**Calculated lattice parameter a and elastic constant C11 of crystals with the cubic perovskite structure**

For 8 crystals with the cubic perovskite structure, the lattice parameter a and elastic constant C11 were obtained from SevenNet-0 calculations in SevenNet and are collected in the following table.

```
crystal  a (Å)  C11 (GPa)
CsCdI3   6.041       34.7
CsCdBr3  5.617       44.0
BaInF3   4.815       52.3
CsTlF3   4.797       68.0
RbHgF3   4.632       76.4
LaFeS3   4.516      115.5
BaPbO3   4.359      204.0
SrGeO3   3.859      279.2
```

The elastic constant C11 ranges from 34.7 GPa for CsCdI3 to 279.2 GPa for SrGeO3. Without exception, the order of the crystals in lattice parameter a is inverted with respect to their order in elastic constant C11. The mean elastic constant C11 amounts to 48.9 GPa for the 3 crystals that contain caesium and to 145.5 GPa for the others.